Surface energy, ionisation energy and minimum direct gap of films that contain arsenic

The following table reports the surface energy, ionisation energy and minimum direct gap of 9 films that contain arsenic. All values were computed at the PBEsol level with Quantum ESPRESSO 7.5.

\begin{tabular}{lrrrrr}
\hline
crystal & crystal structure & film & surface energy (J/m²) & ionisation energy (eV) & minimum direct gap (eV) \\
\hline
KMgAs(11-20) & P6\_3mc & 8.9 Å & 0.3 & 2.7 & 0.70 \\
AuAsTe2(11-20) & P3m1 & 7.0 Å & 0.1 & 4.6 & 0.16 \\
GaIn4Sb3As2(11-20) & R3m & 4.4 Å & 0.4 & 4.9 & 1.42 \\
Ga6As5P(010) & Cm & 11.9 Å & 0.7 & 4.9 & 1.16 \\
Al2Ga3SbAs4(11-20) & R3m & 8.2 Å & 0.6 & 5.0 & 1.19 \\
AlGaAsP(010) & Pmc2\_1 & 20.4 Å & 0.6 & 5.2 & 1.16 \\
AlGaIn3As5(11-20) & R3m & 4.2 Å & 0.5 & 5.3 & 1.74 \\
Ga2AsN(100) & Pmn2\_1 & 7.1 Å & 0.7 & 5.3 & 1.41 \\
Ga4CdAs4S(11-20) & R3m & 4.0 Å & 0.5 & 5.3 & 1.95 \\
\hline
\end{tabular}

Crystals with a larger minimum direct gap tend to have a higher ionisation energy as well. Not all crystals follow this pattern. The minimum direct gap is larger for GaIn4Sb3As2(11-20) (1.42 eV) than for AlGaAsP(010) (1.16 eV), whereas the ionisation energy of GaIn4Sb3As2(11-20) (4.9 eV) is lower than that of AlGaAsP(010) (5.2 eV).